Values of elastic constant C12 and elastic constant C13 in a set of crystals of space group P4/mmm

We calculated the elastic constant C12 and elastic constant C13 of 9 crystals of space group P4/mmm with PET-OMat-S, using UPET, and list them in the following table. The mean atomic mass is taken from the formulas. It is not an output of the calculations.

```
crystal     C12 (GPa)  mean atomic mass (u)  C13 (GPa)
Ca2TiCoO6       90.38                 28.29       96.8
Ca2TaVO6       135.34                 40.80       85.4
MnFe2Co9        93.15                 58.09       94.8
FeCo2Cu        132.57                 59.31      153.3
NbGa2Ni9       146.24                 63.38      151.8
Al4PdIr         31.28                 67.76       74.0
NbWC2          271.09                 75.19      152.9
Co2NiPt4Ir     261.29                143.64      162.5
InPt5Pb        132.46                185.35      122.3
```

Values of elastic constant C12 range from 31.28 GPa for Al4PdIr to 271.09 GPa for NbWC2. Across the table, a higher elastic constant C13 and a higher elastic constant C12 generally occur together. Exceptions exist. One is Ca2TiCoO6, whose elastic constant C13 of 96.8 GPa is higher than the 85.4 GPa of Ca2TaVO6, while its elastic constant C12 of 90.38 GPa is lower than the 135.34 GPa of Ca2TaVO6. FeCo2Cu and NbWC2 nearly match in elastic constant C13 (153.3 GPa, 152.9 GPa) but not in elastic constant C12 (132.57 GPa, 271.09 GPa).